The table below lists the Poisson's ratio and birefringence of 10 crystals that contain aluminium, all calculated with LDA in VASP 6.6.1.

```
crystal,structure,Poisson's ratio,"birefringence, extraordinary less ordinary index"
AlN,zinc blende,0.262,0.000
Al3InO6,R3,0.270,-0.028
AlP,zinc blende,0.277,0.000
LuAl2GaO6,R3,0.299,-0.053
AlSb,zinc blende,0.275,0.000
GaAlN2,P3m1,0.262,0.036
Al5GaN6,P31m,0.257,0.046
AlGaIn2O6,R3,0.316,-0.068
YAlO3,R-3,0.329,-0.041
MgZrAlIr,F-43m,0.316,0.000
```

The Poisson's ratio ranges from 0.257 for Al5GaN6 to 0.329 for YAlO3. If the crystals are compared in pairs, the one with the higher Poisson's ratio mostly has the lower birefringence. MgZrAlIr and Al3InO6 go against this trend. MgZrAlIr has the higher Poisson's ratio of the two (0.316 against 0.270), yet its birefringence, 0.000, is higher than that of Al3InO6, -0.028. The mean Poisson's ratio is 0.260 for the 3 crystals that contain nitrogen and 0.297 for all other crystals in the table.